## A table of crystals of space group I222 with their lattice parameter a and formation energy

Below are the lattice parameter a and formation energy of 7 crystals of space group I222. We calculated them with MACE-MPA-0, using MACE 0.3.16.

```
crystal,a (Å),formation energy (eV/atom)
ZrTi2NbGe4O16,5.406,-2.42
LiCuAg6O4,5.854,-0.44
GaInSe2,6.676,-0.45
GaInTe2,7.063,-0.29
ZrHf4GeO12,6.034,-3.12
SrAlGaTe4,6.802,-0.81
GaTlSe2,6.873,-0.35
```

The lattice parameter a ranges from 5.406 Å for ZrTi2NbGe4O16 to 7.063 Å for GaInTe2. Compare the lattice parameter a with the formation energy. In most cases the crystal whose lattice parameter a is larger also has the higher formation energy.

SrAlGaTe4 is an exception. Its lattice parameter a is larger than that of LiCuAg6O4 (6.802 Å against 5.854 Å). Yet its formation energy is lower: -0.81 eV/atom against -0.44 eV/atom. Split the table in two. The 3 crystals that contain oxygen have a mean lattice parameter a of 5.765 Å. The others have a mean of 6.854 Å.